Calculations with r2SCAN in GPAW gave the surface energy and work function of 18 films that contain antimony, which are listed in the table.

| crystal | crystal structure | film | surface energy (J/m²) | work function (eV) |
|---|---|---|---|---|
| HfNi2Sb(10-10) | P6_3/mmc | 10.8 Å | 2.196 | 3.79 |
| OsSb2(100) | Pnnm | 11.9 Å | 1.995 | 4.65 |
| ZrCoSb(110) | half-Heusler | 6.5 Å | 1.864 | 3.96 |
| SbO2(001) | C2/c | 6.5 Å | 1.800 | 6.58 |
| B3SbAs2(010) | Imm2 | 5.2 Å | 1.579 | 5.21 |
| B3Sb2As(100) | Imm2 | 5.4 Å | 1.345 | 5.39 |
| YPtSb(110) | half-Heusler | 13.8 Å | 1.240 | 3.58 |
| RuSb2(010) | Pnnm | 10.0 Å | 1.177 | 4.75 |
| NiSb(11-20) | NiAs type | 5.9 Å | 1.101 | 4.66 |
| Mg2Cu2SnSb(100) | Pmn2_1 | 6.5 Å | 0.977 | 4.19 |
| LaPd2Sb2(100) | P4/nmm | 4.6 Å | 0.693 | 4.33 |
| YSb(001) | rock salt | 12.2 Å | 0.597 | 4.05 |
| SbAs(11-20) | R3m | 18.3 Å | 0.587 | 4.69 |
| ZnSnSb2(110) | I-42d | 6.7 Å | 0.563 | 4.75 |
| NiSbS(001) | P2_13 | 11.7 Å | 0.497 | 4.80 |
| AlBSb2(11-20) | R3m | 6.0 Å | 0.478 | 4.12 |
| GaSb(100) | I-4m2 | 16.3 Å | 0.407 | 4.34 |
| GaIn2Sb2As(010) | Imm2 | 11.4 Å | 0.295 | 4.37 |

At the two ends of the range of work function stood SbO2(001) with 6.58 eV and YPtSb(110) with 3.58 eV. The table showed no evident trend linking the work function to the surface energy.